### Crystals with the rock-salt structure: maximum zone-centre phonon frequency without LO shift, band gap and lattice parameter a

The maximum zone-centre phonon frequency without LO shift, band gap and lattice parameter a given here for 14 crystals with the rock-salt structure came from r2SCAN+D3(BJ)-ATM calculations run in the unnamed plane-wave code.

```
crystal  max. phonon at Γ, no LO shift (cm⁻¹)  band gap (eV)  a (Å)
NaI                                       125           4.53  6.404
CaTe                                      164           1.91  6.343
CaSe                                      186           2.48  5.903
NaBr                                      147           5.06  5.902
NaCl                                      183           6.06  5.568
MgSe                                      192           2.51  5.444
KF                                        201           6.99  5.292
MgS                                       247           3.50  5.178
CaO                                       290           4.20  4.779
NaH                                       567           4.45  4.751
NaF                                       270           7.37  4.572
ZnO                                       248           1.60  4.258
TiN                                       530           0.00  4.223
MgO                                       408           5.79  4.191
```

Of all entries, NaF had the largest band gap, at 7.37 eV, and TiN the smallest, at 0.00 eV. The maximum zone-centre phonon frequency without LO shift and the band gap showed no clear relation in this table.